The table lists the surface energy, mean nearest-neighbour distance and work function of 9 films that contain aluminium, as calculated with PBEsol in Quantum ESPRESSO.

| crystal | crystal structure | film | surface energy (J/m²) | mean nearest-neighbour distance (Å) | work function (eV) |
|---|---|---|---|---|---|
| Al3Ru2(001) | I4/mmm | 14.3 Å | 1.452 | 2.5184 | 3.33 |
| ScVAl2(110) | Pmmm | 4.6 Å | 1.489 | 2.5655 | 3.92 |
| Al3CuRu(110) | I4mm | 4.4 Å | 1.511 | 2.5576 | 4.64 |
| AlP(0001) | R-3m | 13.2 Å | 1.525 | 2.3311 | 4.47 |
| Al3Rh(11-20) | P-6m2 | 5.8 Å | 1.551 | 2.5079 | 4.15 |
| TiAl(110) | P4/mmm | 6.0 Å | 1.885 | 2.7644 | 4.12 |
| Mn2ZnAl(110) | P4/mmm | 7.7 Å | 2.061 | 2.5593 | 4.46 |
| Al3Pt2(10-10) | P-3m1 | 3.6 Å | 2.144 | 2.4599 | 4.65 |
| AlB2(11-20) | P6/mmm | 9.0 Å | 2.330 | 1.9147 | 4.85 |

Crystals with a higher surface energy tend to have a larger work function as well. This tendency is not followed by TiAl(110) and Al3CuRu(110). Although TiAl(110) has the higher surface energy (1.885 J/m² against 1.511 J/m²), its work function is smaller (4.12 eV against 4.64 eV). The largest work function in the table is found for AlB2(11-20) (4.85 eV), the smallest for Al3Ru2(001) (3.33 eV).